### Crystals of space group Cmmm: calculated maximum zone-centre phonon frequency without LO shift, density, formation energy and minimum optical phonon frequency

The table below lists 13 crystals of space group Cmmm together with their maximum zone-centre phonon frequency without LO shift, density, formation energy and minimum optical phonon frequency, all of which were calculated with LDA in VASP 6.6.1.

| crystal | max. phonon at Γ, no LO shift (cm⁻¹) | density (g/cm³) | formation energy (eV/atom) | min. optical phonon at Γ (cm⁻¹) |
|---|---|---|---|---|
| TiMo | 239.23 | 7.956 | -0.1234 | 184.5 |
| CrWSi4 | 469.74 | 7.732 | -0.4089 | 184.1 |
| WMoSi4 | 452.49 | 8.223 | -0.5089 | 179.2 |
| WMo | 254.45 | 15.227 | 0.0025 | 144.5 |
| Sc3InN4 | 633.40 | 5.631 | -1.7103 | 139.9 |
| WSiO4 | 909.24 | 8.281 | -2.6679 | 131.7 |
| TaV2W3 | 273.37 | 15.591 | -0.0601 | 63.2 |
| Ta2O5 | 874.74 | 7.707 | -3.1861 | 23.8 |
| CuAuSb2 | 167.57 | 10.289 | 0.3285 | -31.7 |
| Mg6ZnCdSe8 | 300.99 | 5.026 | -1.0713 | -36.0 |
| AgAuPd2 | 210.62 | 13.995 | -0.0004 | -45.1 |
| Al2AgAu | 318.72 | 9.075 | -0.0929 | -93.8 |
| Sr3ZrTi2O9 | 850.71 | 5.350 | -3.6040 | -179.0 |

CuAuSb2 stands out with a formation energy of 0.3285 eV/atom, the highest in the table, while the formation energy of Sr3ZrTi2O9, at -3.6040 eV/atom, is the lowest. The table suggests that the maximum zone-centre phonon frequency without LO shift runs against the formation energy, so that a higher formation energy generally goes along with a lower maximum zone-centre phonon frequency without LO shift. CrWSi4 and Mg6ZnCdSe8 run against this tendency. CrWSi4 has the higher formation energy (-0.4089 eV/atom against -1.0713 eV/atom), while its maximum zone-centre phonon frequency without LO shift of 469.74 cm⁻¹ is higher than the 300.99 cm⁻¹ of Mg6ZnCdSe8. Likewise, WSiO4 has a higher formation energy than Sr3ZrTi2O9, at -2.6679 eV/atom compared with -3.6040 eV/atom, and yet the maximum zone-centre phonon frequency without LO shift of WSiO4 (909.24 cm⁻¹) is higher than that of Sr3ZrTi2O9 (850.71 cm⁻¹). Where a frequency in the table is negative, it should be read as an imaginary frequency. Such a mode tells us that the structure, as given here, is not stable.